**Values of maximum atomic spin moment and maximum gap near the Fermi level in point defects in crystals that contain oxygen**

The following table gives calculated maximum atomic spin moment and maximum gap near the Fermi level for 11 point defects in crystals that contain oxygen. The calculations used PBE as implemented in the unnamed plane-wave code.

| crystal | crystal structure | defect | max. spin moment of an atom (μB) | max. gap near the Fermi level (eV) |
|---|---|---|---|---|
| SrFe2P4O14 | P-1 | Fe vacancy (site 2 of 2), cell of 41 atoms | 3.7 | 0.2 |
| TiO2 | Fd-3m | 12.5% Yb | 0.9 | 3.2 |
| SiO2 | I-42d | close pair of N dopants, cell of 24 atoms | 0.6 | 3.6 |
| GeO2 | P4_2/mnm | F interstitial, cell of 25 atoms | 0.6 | 1.2 |
| ZrTi3O8 | Cm | Zr vacancy, cell of 47 atoms | 0.4 | 2.1 |
| In2CdO4 | spinel | Cd vacancy, cell of 27 atoms | 0.4 | 0.9 |
| TiSi2O6 | C2 | P-doped, cell of 36 atoms | 0.3 | 1.4 |
| NbVZnCdO7 | P1 | Bi-doped, cell of 44 atoms | 0.3 | 2.5 |
| Al5HO8 | P6_3mc | Zn-doped, cell of 28 atoms | 0.2 | 4.2 |
| Sc2TaNbO8 | P2 | Cu interstitial, cell of 25 atoms | 0.2 | 1.5 |
| LaCuO2 | R-3m | Cu interstitial, −1.5% biaxial strain in the (0001) plane, cell of 29 atoms | 0.1 | 1.4 |

Across the table, the maximum gap near the Fermi level and the maximum atomic spin moment vary without a recognizable connection. Of all entries, the largest maximum gap near the Fermi level belongs to Zn-doped Al5HO8 (4.2 eV) and the smallest maximum gap near the Fermi level to the Fe vacancy in SrFe2P4O14 (0.2 eV).